Listed below are 8 antimony-doped crystals with their distance to the site's neighbours and substitution energy. All values were calculated with r2SCAN in VASP.

```
crystal    crystal structure                             defect  mean distance to neighbours (Å)  substitution energy (eV)
Sc5Pb3              P6_3/mcm         Sb-doped, cell of 32 atoms                           3.1772                    -0.910
CdHg2Te3                P3m1         Sb-doped, cell of 24 atoms                           2.7451                     1.081
PtSe2                      –  Sb-doped, sheet, cell of 36 atoms                           2.7272                     1.069
Ta4As3P                   C2         Sb-doped, cell of 32 atoms                           2.7107                     1.814
ZrSnSe2S2                 Cc         Sb-doped, cell of 24 atoms                           2.6795                     0.588
Ni3Si             Cu3Au type         Sb-doped, cell of 32 atoms                           2.5468                     1.593
Zr3SiO8                 Cmmm         Sb-doped, cell of 24 atoms                           2.1176                     7.272
MoSi3C4                 P3m1         Sb-doped, cell of 32 atoms                           2.0689                     3.430
```

The substitution energy and the distance to the site's neighbours broadly run in opposite directions: the crystals with a higher substitution energy mostly have a smaller distance to the site's neighbours. This does not hold for Sb-doped CdHg2Te3 and Sb-doped ZrSnSe2S2. The substitution energy of Sb-doped CdHg2Te3 is higher (1.081 eV against 0.588 eV), but its distance to the site's neighbours is larger, at 2.7451 Å against 2.6795 Å. The 3 crystals that contain silicon have a mean substitution energy of 4.098 eV, and the others one of 0.728 eV. All defects are neutral, and the energies given are for atoms exchanged with the pure elements.